Surface energy and mean nearest-neighbour distance of films with (001) faces that contain silicon

For 14 films with (001) faces that contain silicon, the table gives the surface energy and mean nearest-neighbour distance as calculated in the unnamed plane-wave code at the PBEsol level.

```
crystal,crystal structure,film,surface energy (J/m²),mean nearest-neighbour distance (Å)
TiSiGe(001),C2/c,4.3 Å,1.79,2.50
CoNiSiGe(001),P2_1,4.5 Å,1.39,2.32
W2MoSi6(001),C222,19.8 Å,2.25,2.51
ZrSi(001),Pnma,10.6 Å,2.53,2.56
TaSi2(001),I4/mmm,12.2 Å,2.15,2.58
HfPtSi(001),Pnma,11.2 Å,2.63,2.54
PtIrSi2(001),P2_1/m,18.1 Å,2.16,2.40
PdPtSiGe(001),P2_1/m,6.1 Å,1.22,2.42
OsSi(001),P2_13,4.7 Å,2.75,2.42
W2MoSiGe5(001),C2,20.2 Å,1.36,2.55
KAgSiO3(001),C2/c,5.0 Å,0.10,1.85
CoNiSi4(001),C2/m,6.4 Å,2.02,2.28
Sr3SiO(001),Pnma,3.5 Å,0.72,2.55
Mg2ZnSi2(001),P2/c,6.7 Å,0.88,2.57
```

The mean nearest-neighbour distance ranges from 1.85 Å for KAgSiO3(001) to 2.58 Å for TaSi2(001). The mean nearest-neighbour distance does not follow the surface energy in any clear way here.